Crystals with the zinc-blende structure: mean nearest-neighbour distance and isotopically pure lattice thermal conductivity at 300 K

The rows hold 7 crystals with the zinc-blende structure. Their mean nearest-neighbour distance and isotopically pure lattice thermal conductivity at 300 K are calculated values, obtained with PET-MAD-S 1.6 in UPET.

| crystal | mean nearest-neighbour distance (Å) | lattice thermal conductivity at 300 K, single isotopes (W/(m K)) |
|---|---|---|
| GaN | 1.95 | 318 |
| AlN | 1.89 | 299 |
| SiGe | 2.40 | 200 |
| MgO | 1.98 | 125 |
| GaAs | 2.46 | 39 |
| ZnSe | 2.45 | 23 |
| HgTe | 2.85 | 1 |

HgTe has the largest mean nearest-neighbour distance in the table, 2.85 Å. AlN has the smallest mean nearest-neighbour distance, 1.89 Å. Where the mean nearest-neighbour distance is larger, the isotopically pure lattice thermal conductivity at 300 K is mostly lower. Exceptions exist. Take GaN: its mean nearest-neighbour distance, 1.95 Å, is larger than that of AlN, 1.89 Å. Yet its isotopically pure lattice thermal conductivity at 300 K, 318 W/(m K), is higher than that of AlN, 299 W/(m K). GaN and MgO match in mean nearest-neighbour distance (1.95 Å, 1.98 Å) but not in isotopically pure lattice thermal conductivity at 300 K (318 W/(m K), 125 W/(m K)).